## Calculated mean nearest-neighbour distance and surface energy for films that contain silver

Below are the mean nearest-neighbour distance and surface energy of 13 films that contain silver, each calculated with EAM using LAMMPS.

| crystal | crystal structure | film | mean nearest-neighbour distance (Å) | surface energy (J/m²) |
|---|---|---|---|---|
| AgPt3(111) | Cu3Au type | 9.1 Å | 2.67 | 1.855 |
| Cu6Ag(001) | C2/m | 5.7 Å | 2.55 | 1.651 |
| Co3Ag(100) | I4/mmm | 7.4 Å | 2.56 | 1.590 |
| Cu2Ag3(101) | P4/nmm | 5.6 Å | 2.65 | 1.176 |
| NiAg2Pd(110) | Pmmm | 4.6 Å | 2.59 | 1.148 |
| ZrAg5(110) | P4/mmm | 6.2 Å | 2.85 | 1.142 |
| Al2CuAg(110) | P4mm | 9.9 Å | 2.70 | 1.135 |
| Ag2Pd(001) | Immm | 17.3 Å | 2.80 | 1.134 |
| AgAu3Pd2(100) | C2/m | 9.3 Å | 2.76 | 1.102 |
| AlAg4(10-11) | R-3m | 10.0 Å | 2.80 | 1.078 |
| AgAu2(010) | Immm | 6.1 Å | 2.80 | 1.036 |
| AlAg3(100) | I4/mmm | 4.0 Å | 2.79 | 1.030 |
| MgAg3(111) | Cu3Au type | 9.6 Å | 2.85 | 0.743 |

On the whole, a larger mean nearest-neighbour distance mostly comes with a lower surface energy here. Compare ZrAg5(110) with AlAg3(100): ZrAg5(110) has the larger mean nearest-neighbour distance (2.85 Å versus 2.79 Å), but a surface energy (1.142 J/m²) that is higher than that of AlAg3(100) (1.030 J/m²).